Crystals of space group Amm2: degree of spin polarisation near the Fermi level, density of states near the Fermi level and mean nearest-neighbour distance

The table below lists the degree of spin polarisation near the Fermi level, density of states near the Fermi level and mean nearest-neighbour distance of 7 crystals of space group Amm2, and every value in it was calculated with PBE in the unnamed code.

```
crystal    degree of spin polarisation (%)  DOS within 0.2 eV of the Fermi level (states/eV per atom)  mean nearest-neighbour distance (Å)
Be3CuO4                               78.7                                                       0.31                               1.6682
FeCo9                                 65.8                                                       0.94                               2.4819
Fe3CoNiPd                             65.8                                                       0.87                               2.5194
VMoO5                                 59.2                                                       0.36                               1.8680
TiFe2SnH2                             41.2                                                       0.59                               1.8949
HfTiFe2H2                             12.5                                                       0.76                               1.8697
GdScSi2                                8.4                                                       0.63                               2.6735
```

As a rule of thumb for this table, a larger mean nearest-neighbour distance mostly comes with a higher density of states near the Fermi level, even if not every pair of crystals follows it. Not every pair follows the trend, however. GdScSi2 has a larger mean nearest-neighbour distance than FeCo9, with 2.6735 Å compared with 2.4819 Å, but its density of states near the Fermi level of 0.63 states/eV per atom is lower than the 0.94 states/eV per atom of FeCo9. VMoO5 and HfTiFe2H2 are close in mean nearest-neighbour distance, at 1.8680 Å and 1.8697 Å, but they differ clearly in density of states near the Fermi level, which is 0.36 states/eV per atom for VMoO5 and 0.76 states/eV per atom for HfTiFe2H2.